Results for crystals that contain bromine: band gaps

The following table covers 6 crystals that contain bromine. It shows their calculated band gaps, obtained with PBEsol in Elk 10.4.9. The crystal structures were relaxed beforehand with PBE+D3(BJ), a different method from the one used for these values. One column needs no calculation at all. The mean atomic mass comes straight from the chemical formula.

```
crystal         band gap (eV)  mean atomic mass (u)
CaHBr (P4/nmm)            3.7                 40.33
LiAsBr4 (C2/m)            1.9                 66.91
AlCuBr4 (Cmmm)            0.4                 68.36
CuAsBr4 (C2/m)            0.2                 76.35
AgAsBr4 (C2/m)            1.0                 83.73
Cd2AsBr (P3m1)            0.0                 94.91
```

For most crystals here, the mean atomic mass and the band gap change in opposite directions. A higher mean atomic mass usually comes with a smaller band gap. The tendency does not hold everywhere. Take AgAsBr4 and AlCuBr4. The mean atomic mass of AgAsBr4 is 83.73 u and that of AlCuBr4 is 68.36 u, so AgAsBr4 has the higher mean atomic mass. Even so, the band gap of AgAsBr4 is larger than that of AlCuBr4, 1.0 eV compared with 0.4 eV. The band gap is largest for CaHBr (3.7 eV) and smallest for Cd2AsBr (0.0 eV). With PBEsol, calculated band gaps tend to come out smaller than the measured values.